For 12 crystals that contain platinum, the formation energy and Young's modulus were calculated with PET-OMat-S using UPET, and the results are collected in the following table. Whether all of these crystals can be prepared is not something calculations of this kind can show. Some of them have so far been described only in theory.

| crystal | structure | formation energy (eV/atom) | Young's modulus (GPa) |
|---|---|---|---|
| CoNiPd2Pt2 | P2_1/m | -0.0642 | 193.5 |
| Al3NiPtIr | P4mm | -0.8383 | 182.8 |
| Mg3Pt3As4 | P-43m | -0.3125 | 38.8 |
| Pd4PtRuBi6 | R-3 | -0.1598 | 67.3 |
| MnNi6Pt | Pmm2 | -0.0724 | 190.6 |
| Al8AgAu4Pt3 | P1 | -0.5738 | 100.3 |
| Fe2PdPt | P4/mmm | -0.1500 | 212.0 |
| PdPt2IrSi4 | Pm | -0.6657 | 211.7 |
| Pt2RuMo3Si3 | P3m1 | -0.1210 | 92.8 |
| Al4CdPt | R-3m | -0.3513 | 71.0 |
| PtAs2 | Pnnm | -0.4857 | 155.5 |
| CoPtSiGe | Pmn2_1 | -0.4560 | 178.3 |

Of all the entries, Al3NiPtIr shows the lowest formation energy and CoNiPd2Pt2 the highest, with values of -0.8383 eV/atom and -0.0642 eV/atom respectively. For the crystals listed, the Young's modulus and the formation energy appear to vary independently of each other. The 3 crystals that contain aluminium have a mean formation energy of -0.5878 eV/atom, compared with -0.2764 eV/atom for the others.